Results for crystals of space group I4/mmm: formation energy and mean nearest-neighbour distance

The table below lists the formation energy and mean nearest-neighbour distance of 11 crystals of space group I4/mmm, all calculated with r2SCAN in VASP 6.6.1.

```
crystal,formation energy (eV/atom),mean nearest-neighbour distance (Å)
K2La2Si3O10,-2.9724,1.94
Ta2O5,-2.9377,1.91
HfNb3N4,-1.3708,2.21
Cs2AgAuBr6,-1.1995,2.77
PdPb3O4,-0.8853,2.25
Al2Pd3,-0.8600,2.56
CdPb2Te2Se,-0.4922,2.87
Sn4PbTe4Se,-0.3360,3.13
Hf2Zn,-0.2034,2.89
Cu2AgPt,-0.0651,2.64
Al3Sn,0.2344,2.97
```

On the whole, the mean nearest-neighbour distance rises with the formation energy. Al2Pd3 and Cs2AgAuBr6 run against this pattern. Al2Pd3 has the higher formation energy (-0.8600 eV/atom vs. -1.1995 eV/atom), and still its mean nearest-neighbour distance, 2.56 Å, is smaller than the 2.77 Å found for Cs2AgAuBr6. A second exception is Cu2AgPt, which has a higher formation energy than CdPb2Te2Se (-0.0651 eV/atom against -0.4922 eV/atom), yet its mean nearest-neighbour distance is smaller than that of CdPb2Te2Se (2.64 Å against 2.87 Å).